### Calculated product of resistivity and mean free path, elastic constant C44 and Drude plasma energy for crystals that contain aluminium

We ran PBEsol calculations in VASP on 8 crystals that contain aluminium, and what you see in the table are the resulting product of resistivity and mean free path, elastic constant C44 and Drude plasma energy. The mean atomic mass is set by the formula alone, and the calculations don't enter into it.

```
crystal    structure  resistivity × mean free path (×10⁻¹⁶ Ω m²)  C44 (GPa)  Drude plasma energy (eV)  mean atomic mass (u)
AlCu2Mo        F-43m                                       9.312      75.90                       3.9                  62.5
Al3PtRhRu       P4mm                                      20.061     110.71                       4.3                  80.0
Ti3AlCu2      P4/mmm                                       9.489      94.56                       4.4                  49.6
ZrTaAl2       P4/mmm                                      11.168     114.01                       5.3                  81.5
Al3NiPt         P3m1                                      15.690      87.99                       5.4                  66.9
Al3Ni2         P-3m1                                      13.150      95.21                       5.4                  39.7
AlNiPt          I4mm                                       9.698     116.58                       5.7                  93.6
Li2AlPd        F-43m                                       8.217      54.26                       7.4                  36.8
```

The elastic constant C44 spans from 54.26 GPa for Li2AlPd up to 116.58 GPa for AlNiPt. There's a tendency here. Where the elastic constant C44 is higher, the mean atomic mass is usually higher as well. Not every crystal fits, though. Al3Ni2 has an elastic constant C44 of 95.21 GPa against 75.90 GPa for AlCu2Mo, but its mean atomic mass, at 39.7 u, is lower than the 62.5 u of AlCu2Mo. Averaged over the 3 crystals that contain platinum, the elastic constant C44 is 105.09 GPa, while the others come to 86.79 GPa.